The table lists the lattice parameter a, Fermi velocity and density of states near the Fermi level of 14 crystals of space group R3m that contain antimony, calculated with rev-vdW-DF2 in VASP. The calculations do not provide the mean atomic mass. It is obtained from the formula of each crystal.

| crystal | a (Å) | mean Fermi velocity (×10⁵ m/s) | mean atomic mass (u) | DOS within 0.2 eV of the Fermi level (states/eV per atom) |
|---|---|---|---|---|
| VGe2Sb | 3.675 | 2.37 | 79.5 | 0.82 |
| Mn2SbBr | 3.723 | 2.42 | 77.9 | 0.53 |
| AlSbAsP | 3.525 | 8.56 | 63.7 | 0.39 |
| InBSbAs | 3.341 | 8.14 | 80.6 | 0.38 |
| GePbSbAs | 3.624 | 9.64 | 119.1 | 0.35 |
| SiPbBiSb | 3.782 | 9.28 | 141.5 | 0.35 |
| GaBSbP | 3.186 | 8.96 | 58.3 | 0.35 |
| CdSiSb2 | 4.464 | 4.31 | 96.0 | 0.35 |
| InBSbP | 3.213 | 8.35 | 69.6 | 0.34 |
| SiPbSb2 | 4.160 | 5.11 | 119.7 | 0.30 |
| BSbN2 | 2.907 | 4.79 | 40.1 | 0.24 |
| BSbAsP | 3.186 | 12.44 | 59.6 | 0.24 |
| HgSbAs | 3.914 | 6.34 | 132.4 | 0.23 |
| InSbAsP | 4.106 | 4.42 | 85.6 | 0.19 |

In most cases, the crystals with the larger lattice parameter a also have the higher mean atomic mass. The tendency does not hold for CdSiSb2 and SiPbBiSb. Although CdSiSb2 has a larger lattice parameter a, 4.464 Å compared with 3.782 Å, its mean atomic mass of 96.0 u is lower than the 141.5 u of SiPbBiSb. CdSiSb2 shows the largest lattice parameter a, 4.464 Å. At the other end, BSbN2 has the smallest lattice parameter a, 2.907 Å.